Values of defect formation energy, maximum shift of a host atom and density of states near the Fermi level in silicon vacancies

What follows is a table of defect formation energy, maximum shift of a host atom and density of states near the Fermi level for 14 silicon vacancies, computed with PBEsol in the unnamed plane-wave code.

| crystal | crystal structure | defect | defect formation energy (eV) | max. shift of a host atom (Å) | DOS within 0.4 eV of the Fermi level (states/eV per atom) |
|---|---|---|---|---|---|
| Si9GeC2 | Cm | Si vacancy (site 9 of 9), cell of 23 atoms | 2.03 | 0.794 | 0.234 |
| Sr2Ni2SiGe | Pmm2 | Si vacancy, cell of 23 atoms | 2.18 | 0.298 | 0.752 |
| Hf4Ti3IrSi8 | Pm | Si vacancy (site 6 of 8), cell of 31 atoms | 1.71 | 0.241 | 0.445 |
| Pt2Si | P31m | Si vacancy (site 2 of 2), cell of 26 atoms | 3.01 | 0.232 | 0.412 |
| TiCo2NiSi5 | Imm2 | Si vacancy (next to 3 Co, 1 Ni and 6 Si), cell of 35 atoms | 2.68 | 0.166 | 0.430 |
| NbW2Si6 | C222 | Si vacancy (next to 3 Nb, 5 Si and 2 W), cell of 35 atoms | 2.01 | 0.150 | 0.337 |
| Ni2Pt2Si3Ge | Pm | Si vacancy (next to 4 Ni and 1 Pt), cell of 31 atoms | 1.60 | 0.141 | 0.267 |
| Pt2SiGe | P2_1/m | Si vacancy, cell of 31 atoms | 1.57 | 0.136 | 0.258 |
| NiPtSi2 | Pmc2_1 | Si vacancy (next to 4 Ni, 2 Pt and 2 Si), cell of 31 atoms | 1.66 | 0.107 | 0.257 |
| PdSi | Pnma | Si vacancy, cell of 31 atoms | 1.11 | 0.099 | 0.251 |
| Nb10Si6C | P-31m | Si vacancy, cell of 33 atoms | 3.71 | 0.099 | 0.500 |
| ZrSi2 | Cmcm | Si vacancy (next to 4 Si and 4 Zr), cell of 53 atoms | 1.71 | 0.082 | 0.231 |
| ZrTiSi4 | Amm2 | Si vacancy (site 3 of 4), cell of 29 atoms | 1.74 | 0.070 | 0.302 |
| Ti2NbSi2 | P4/mbm | Si vacancy, cell of 29 atoms | 3.69 | 0.054 | 0.643 |

The defect formation energy is highest for the Si vacancy in Nb10Si6C (3.71 eV) and lowest for the Si vacancy in PdSi (1.11 eV). On the whole, the density of states near the Fermi level goes up with the defect formation energy: where the defect formation energy is higher, the density of states near the Fermi level is mostly higher too.

Compare the Si vacancy in Si9GeC2 with the Si vacancy in Ni2Pt2Si3Ge: the defect formation energy is 2.03 eV for the Si vacancy in Si9GeC2 and 1.60 eV for the Si vacancy in Ni2Pt2Si3Ge, so the Si vacancy in Si9GeC2 has the higher defect formation energy. Even so, its density of states near the Fermi level of 0.234 states/eV per atom is lower than the 0.267 states/eV per atom of the Si vacancy in Ni2Pt2Si3Ge. The Si vacancy in ZrSi2 and the Si vacancy in Pt2SiGe go against the trend as well. The defect formation energy of the Si vacancy in ZrSi2 is higher (1.71 eV compared with 1.57 eV), but its density of states near the Fermi level (0.231 states/eV per atom) is lower than that of the Si vacancy in Pt2SiGe (0.258 states/eV per atom). Among the 3 crystals that contain niobium, the defect formation energy averages 3.14 eV, while the other crystals average 1.91 eV.

These are neutral defects, with energies given for exchange of atoms with the pure elements.